### Transverse speed of sound, band gap, Poisson's ratio and longitudinal speed of sound for crystals of space group I4/mmm that contain chlorine

For this exercise, 6 crystals of space group I4/mmm that contain chlorine were calculated with PBE in Quantum ESPRESSO, and the table gives their transverse speed of sound, band gap, Poisson's ratio and longitudinal speed of sound.

```
crystal      transverse speed of sound (km/s)  band gap (eV)  Poisson's ratio  longitudinal speed of sound (km/s)
Cs2CdCl2F2                              1.392          3.413           0.3371                                2.81
Li4AgCl5                                2.228          1.825           0.3133                                4.27
Cs2CdCl4                                1.428          3.113           0.3111                                2.73
Cs2Ca2Br5Cl                             1.783          4.422           0.2666                                3.16
Cs2Ca2BrCl5                             2.077          4.974           0.2640                                3.67
Na4BrCl3                                2.364          4.675           0.2521                                4.11
```

The highest transverse speed of sound in the table is that of Na4BrCl3, at 2.364 km/s. At the other end stands Cs2CdCl2F2, with 1.392 km/s. On the whole, a higher transverse speed of sound goes with a higher longitudinal speed of sound in this table. Not every pair follows this. Although Cs2CdCl4 has a higher transverse speed of sound than Cs2CdCl2F2 (1.428 km/s against 1.392 km/s), its longitudinal speed of sound is lower (2.73 km/s against 2.81 km/s). Averaged over the 3 crystals that contain bromine, the transverse speed of sound is 2.075 km/s, against 1.683 km/s for the remaining crystals.

These results do not settle whether each crystal can be made, and a few of them exist only on paper.